Computed density of states near the Fermi level, mean nearest-neighbour distance and surface energy of selected films that contain carbon

Listed below are the density of states near the Fermi level, mean nearest-neighbour distance and surface energy of 6 films that contain carbon. All values were obtained from PBEsol calculations in GPAW.

```
crystal,crystal structure,film,DOS within 0.2 eV of the Fermi level (states/eV per atom),mean nearest-neighbour distance (Å),surface energy (J/m²)
TaNbC2(010),C2/m,6.3 Å,0.42,2.119,3.542
NbC(001),rock salt,6.7 Å,0.39,2.151,1.719
CeNi2B2C(100),I4/mmm,3.6 Å,1.58,1.808,2.249
SiC(100),Ama2,5.7 Å,0.34,1.694,0.182
ZrHf2C3(10-10),P-3m1,5.7 Å,0.67,2.132,4.153
TaSi2C3(11-20),P3m1,5.6 Å,0.39,1.766,0.811
```

In general, the mean nearest-neighbour distance is larger where the surface energy is higher. One deviation concerns TaNbC2(010) and NbC(001): with 3.542 J/m² against 1.719 J/m², TaNbC2(010) has the higher surface energy, yet its mean nearest-neighbour distance, 2.119 Å, is smaller than the 2.151 Å of NbC(001).